Calculated density of states near the Fermi level and work function of films that contain silicon

The table lists 13 films that contain silicon with their density of states near the Fermi level and work function. All values were calculated with PBE in SIESTA. These calculations start from structures relaxed with a different method, PBEsol.

| crystal | crystal structure | film | DOS within 0.2 eV of the Fermi level (states/eV per atom) | work function (eV) |
|---|---|---|---|---|
| HfTiSi(001) | Cmcm | 8.6 Å | 1.25 | 3.5 |
| TiSi(010) | Cmmm | 8.3 Å | 0.85 | 3.3 |
| TiNbSi4(110) | F222 | 4.1 Å | 0.78 | 3.9 |
| Ta2NbSi3Ge3(001) | C2 | 6.7 Å | 0.76 | 4.1 |
| Co2Pd4Si3(010) | Amm2 | 15.5 Å | 0.62 | 4.6 |
| ZrTiSi3Ge(100) | C2 | 6.5 Å | 0.59 | 3.8 |
| TiTa2Si6(001) | C222 | 13.1 Å | 0.58 | 3.9 |
| CoNiSiGe(010) | P2_1/m | 9.7 Å | 0.47 | 4.4 |
| Co3NiSi4(001) | – | 9 Å, Ni at the surface | 0.47 | 4.5 |
| CoNiIrSi6(100) | I4mm | 3.8 Å | 0.40 | 4.5 |
| Ru2SiC(100) | P2_1 | 4.4 Å | 0.39 | 4.3 |
| PdSi(010) | Pnma | 6.9 Å | 0.36 | 4.5 |
| NiSi2(111) | fluorite | 12.4 Å | 0.30 | 4.5 |

The density of states near the Fermi level is highest for HfTiSi(001) (1.25 states/eV per atom) and lowest for NiSi2(111) (0.30 states/eV per atom). As a tendency, the work function is smaller in crystals whose density of states near the Fermi level is higher.

An exception to the trend: Co2Pd4Si3(010) has a higher density of states near the Fermi level than Ru2SiC(100) (0.62 states/eV per atom against 0.39 states/eV per atom), but a larger work function (4.6 eV against 4.3 eV). Of the crystals in the table, 5 contain titanium. They average 0.81 states/eV per atom in density of states near the Fermi level. The remaining crystals average 0.47 states/eV per atom.